Elastic constant C11, Young's modulus and net spin moment per atom of crystals of space group Pm-3m

Calculated values of elastic constant C11, Young's modulus and net spin moment per atom are given below for 10 crystals of space group Pm-3m. All were obtained with PBE using the unnamed plane-wave code.

```
crystal  C11 (GPa)  Young's modulus (GPa)  net moment per atom (μB)
Mn3GaC      439.52                 304.88                     0.807
Cr3InN4     363.66                 304.77                     1.096
Co3HgC      355.03                 242.88                     0.234
GdB6        463.47                 240.57                     0.966
SrEu3O4     187.36                 151.34                     2.618
Eu3CoO4     209.69                 143.05                     2.759
LiNi3C      314.78                 142.16                     0.127
Fe4N        291.17                 139.71                     1.985
BaEu3O4     166.95                 130.50                     2.621
Eu3CdO4     169.68                 125.04                     2.571
```

Crystals with a higher elastic constant C11 tend to have a smaller net spin moment per atom. An exception is formed by GdB6 and LiNi3C: the elastic constant C11 of GdB6 (463.47 GPa) is higher than that of LiNi3C (314.78 GPa), yet its net spin moment per atom (0.966 μB) is larger than that of LiNi3C (0.127 μB).

The largest net spin moment per atom in the table is found for Eu3CoO4 (2.759 μB), the smallest for LiNi3C (0.127 μB). The mean net spin moment per atom amounts to 2.642 μB among the 4 crystals that contain oxygen and to 0.869 μB among the rest.